# Calculated density, band gap and volume per atom of crystals of space group P3m1

The following table reports calculated density, band gap and volume per atom for 13 crystals of space group P3m1. The calculations were made with PBE+D3, and SIESTA was used throughout. The mean atomic mass is not a result of the calculations. It follows directly from the chemical formula.

```
crystal     density (g/cm³)  band gap (eV)  mean atomic mass (u)  volume per atom (Å³)
GaAlN2                 4.66            2.8                  31.2                  11.1
Ca2AsCl                2.66            2.0                  47.6                  29.8
Al4Se3S                3.18            1.2                  47.1                  24.6
AlGa2InP4              3.80            0.9                  50.6                  22.1
MgHgSe2                5.77            0.6                  95.7                  27.6
Cd2HgTe3               6.28            0.2                 134.7                  35.6
Zn3In2S6               4.35            0.2                  56.2                  21.4
Hg4TeSeS2              7.53            0.0                 134.1                  29.6
Ga2InSb2As             5.35            0.0                  95.5                  29.6
GaInAs2                5.23            0.0                  83.6                  26.6
CuAuIBr                7.65            0.0                 116.8                  25.4
AlGa2InAs4             4.83            0.0                  72.6                  25.0
AlGa2InSb4             5.10            0.0                  96.0                  31.3
```

At the upper end of the range in volume per atom stands Cd2HgTe3, with 35.6 Å³. At the lower end stands GaAlN2, with 11.1 Å³. As a rule, the volume per atom and the mean atomic mass rise together in this table, although individual crystals may depart from this. An exception is found in Ca2AsCl and CuAuIBr. The volume per atom of Ca2AsCl is larger (29.8 Å³ against 25.4 Å³), but its mean atomic mass, at 47.6 u, is lower than that of CuAuIBr, at 116.8 u. A mean volume per atom of 30.9 Å³ is found for the 3 crystals that contain mercury, and one of 24.7 Å³ for all other crystals in the table. In the series AlGa2InP4 22.1 Å³, AlGa2InAs4 25.0 Å³, AlGa2InSb4 31.3 Å³, only one element changes, descending one group of the periodic table, and the volume per atom increases at each step. Whether each of these crystals can actually be prepared is not established by such calculations. Some are known only as theoretical structures.